# Maximum atomic spin moment and maximum gap near the Fermi level in a set of point defects in crystals that contain oxygen

For 10 point defects in crystals that contain oxygen, the maximum atomic spin moment and maximum gap near the Fermi level were calculated with PBE+D3(BJ) using VASP, and the results are collected in the table below. The crystal structures were relaxed beforehand with r2SCAN, a different method from the one used for the values here.

```
crystal	crystal structure	defect	max. spin moment of an atom (μB)	max. gap near the Fermi level (eV)
Mg4ZnCdO6	Pm	Mg vacancy (site 2 of 4), cell of 23 atoms	0.310	2.3
GeSnO4	Pc	Al-doped, cell of 24 atoms	0.362	2.3
NaNO2	Imm2	Na interstitial, cell of 33 atoms	0.161	2.2
Ge2SnO6	C2/c	Bi-doped, cell of 36 atoms	0.171	1.8
MgSnO3	R-3	Cu-doped, cell of 40 atoms	0.630	1.2
Li2PNO2	Cmc2_1	25% C	0.362	4.2
AlGaO3	R32	Al vacancy, cell of 39 atoms	0.429	3.8
Al3InO6	R3	Al vacancy (site 2 of 3), cell of 39 atoms	0.423	3.2
Li2GeO3	Cmc2_1	Al-doped, cell of 36 atoms	0.338	3.6
SnO2	I4_1/amd	P-doped, cell of 30 atoms	0.385	0.6
```

The maximum gap near the Fermi level ranges from 0.6 eV for P-doped SnO2 up to 4.2 eV for Li2PNO2 with 25% C. There is no evident trend linking the maximum atomic spin moment to the maximum gap near the Fermi level across these entries. If the table is divided according to whether the crystals contain tin, the 4 that do have a mean maximum gap near the Fermi level of 1.5 eV and the rest 3.2 eV.